## Crystals that contain tin, with formation energy and volume per atom

We calculated the formation energy and volume per atom of 12 crystals that contain tin with r2SCAN+rVV10, using the unnamed plane-wave code. The table collects the results. The mean atomic mass is not a calculated result. It follows from the formula.

| crystal | formation energy (eV/atom) | mean atomic mass (u) | volume per atom (Å³) |
|---|---|---|---|
| Ti2SiSnO8 (Cmm2) | -2.839 | 30.9 | 10.06 |
| Zn2GeSnO6 (R3) | -1.796 | 41.8 | 10.51 |
| Ba2GeSnF8 (P4mm) | -3.321 | 51.5 | 16.12 |
| Si2GeSn (P31m) | 0.089 | 61.9 | 23.87 |
| NbSn2BiO6 (Amm2) | -1.793 | 63.5 | 16.15 |
| ZnSnSeS (Pmc2_1) | -0.540 | 73.8 | 26.97 |
| Hf3SnSe2S6 (C2/m) | -1.444 | 83.7 | 23.55 |
| SiSnPb2P4 (I-4) | 0.019 | 85.6 | 24.42 |
| Sn2SeS (R-3m) | -0.462 | 87.1 | 25.46 |
| Sn2Te5SeC (P3m1) | 0.408 | 107.4 | 27.91 |
| AgSn2 (R-3m) | 0.110 | 115.1 | 24.94 |
| HfSnTe2Se2 (P3m1) | -0.751 | 118.4 | 28.88 |

Crystals with a higher formation energy mostly have a larger volume per atom too. Compare Si2GeSn and HfSnTe2Se2. The formation energy of Si2GeSn is higher, 0.089 eV/atom against -0.751 eV/atom, but its volume per atom is smaller: 23.87 Å³ against 28.88 Å³.